This table holds calculated outward shift of the neighbours and maximum shift of a host atom for 8 point defects in crystals that contain palladium. The method is MACE-MPA-0, the program MACE 0.3.16.

| crystal | crystal structure | defect | mean outward shift of neighbours (Å) | max. shift of a host atom (Å) |
|---|---|---|---|---|
| ZnAl4Pd | I222 | Pd-on-Zn antisite, −1.2% biaxial strain in the (100) plane, cell of 24 atoms | -0.025 | 0.11 |
| Al3Pd2 | P-3m1 | Al vacancy (11-fold site), cell of 29 atoms | -0.028 | 0.11 |
| BaPd2AsP | P4/mmm | Pd-on-P antisite, cell of 30 atoms | -0.057 | 0.33 |
| LaZnPd2 | P6_3/mmc | Zn vacancy, cell of 31 atoms | 0.009 | 0.08 |
| Pd3Pb2S2 | R-3m | Pb vacancy (8-fold site), cell of 27 atoms | 0.033 | 0.03 |
| Pd | fcc | Pd vacancy, cell of 26 atoms | -0.038 | 0.04 |
| PdPt3Si4 | Pm | Pd-on-Si antisite (site 3 of 4), cell of 32 atoms | 0.075 | 0.26 |
| Li2PdO2 | Immm | Pd vacancy, cell of 44 atoms | 0.157 | 0.31 |

The maximum shift of a host atom is largest for the Pd-on-P antisite in BaPd2AsP and smallest for the Pb vacancy in Pd3Pb2S2, at 0.33 Å and 0.03 Å. No clear link between maximum shift of a host atom and outward shift of the neighbours appears in these data.